Here we give the maximum zone-centre phonon frequency without LO shift and formation energy of 6 crystals that contain arsenic. The values come from MACE-MPA-0 calculations in MACE 0.3.16. These calculations do not show whether all of these crystals can be made. Some of them exist only on paper.

| crystal | max. phonon at Γ, no LO shift (cm⁻¹) | formation energy (eV/atom) |
|---|---|---|
| In3Sb2As (Imm2) | 197.84 | −0.1494 |
| Al3Ga2SbAs4 (R3m) | 331.87 | −0.3690 |
| Al4SbAs3 (Cm) | 328.29 | −0.3830 |
| BaZnAsI (Pmm2) | 278.28 | −0.8359 |
| SnAsO4 (I-4m2) | 646.24 | −1.3935 |
| ScPb2AsO6 (Fm-3m) | 706.63 | −1.9145 |

The maximum zone-centre phonon frequency without LO shift and the formation energy tend to move in opposite ways. A higher maximum zone-centre phonon frequency without LO shift usually comes with a lower formation energy. Compare Al3Ga2SbAs4 and BaZnAsI: maximum zone-centre phonon frequency without LO shift 331.87 cm⁻¹ and 278.28 cm⁻¹, formation energy −0.3690 eV/atom and −0.8359 eV/atom. Here the crystal with the higher maximum zone-centre phonon frequency without LO shift has the higher formation energy, against the trend. Of the crystals here, 3 contain antimony. For them the mean formation energy is −0.3005 eV/atom, against −1.3813 eV/atom for the others. The formation energy is highest for In3Sb2As (−0.1494 eV/atom) and lowest for ScPb2AsO6 (−1.9145 eV/atom).